This table gives the band gaps for 11 crystals of space group P2/c. The values come from calculations with PBE, done in CP2K. Before these calculations, the structures were relaxed with PBEsol. The column with the mean atomic mass is not a computed result. It is derived from the formula.

```
crystal,band gap (eV),mean atomic mass (u)
MgNb2O6,0.658,34
NiWO4,0.664,51
HfNiSi4,0.000,58
HfSnO4,3.434,60
ScNbO4,3.531,34
HfSiO4,3.934,45
YNbO4,3.410,41
ScTaO4,4.141,48
MnWO4,0.654,50
YScAlN3,0.382,34
TiSiO4,2.507,23
```

The band gap is largest for ScTaO4, with 4.141 eV. It is smallest for HfNiSi4, with 0.000 eV. The mean atomic mass does not follow the band gap in any clear way in this table. MgNb2O6 and NiWO4 have nearly the same band gap, 0.658 eV and 0.664 eV. Their mean atomic mass differs clearly, 34 u against 51 u.

As is usual for PBE, the calculated band gaps are likely smaller than measured ones.